## Fermi velocity and formation energy across crystals that contain oxygen

Below, 13 crystals that contain oxygen are compared by their Fermi velocity and formation energy. Every entry is a calculated result, obtained with PBEsol in VASP 6.6.1.

```
crystal,mean Fermi velocity (×10⁵ m/s),formation energy (eV/atom)
NbGaO2 (R-3m),5.59,-1.8096
LiVO2 (R-3m),2.89,-2.3432
InAgSO (P3m1),2.93,-0.5341
HgO (I4/mmm),3.21,-0.2365
TaGaO2 (R-3m),6.85,-1.7619
CuBiO2 (P4mm),5.29,-0.7756
Nb2CO (R-3m),7.22,-1.2792
CuPbO2 (P4/mmm),4.58,-0.7896
InHgO (P4/mmm),7.06,-0.1500
InCuO2 (P3m1),1.97,-0.9115
CaMnO2 (P4/mmm),2.67,-2.2622
Co2SO (P-6m2),1.90,-0.4795
In2CO (R-3m),5.01,0.0283
```

- The formation energy does not follow the Fermi velocity in any evident way.
- The Fermi velocity ranges from 1.90 ×10⁵ m/s for Co2SO to 7.22 ×10⁵ m/s for Nb2CO.
- The Fermi velocity hardly separates LiVO2 (2.89 ×10⁵ m/s) from InAgSO (2.93 ×10⁵ m/s). The formation energy does, with -2.3432 eV/atom against -0.5341 eV/atom.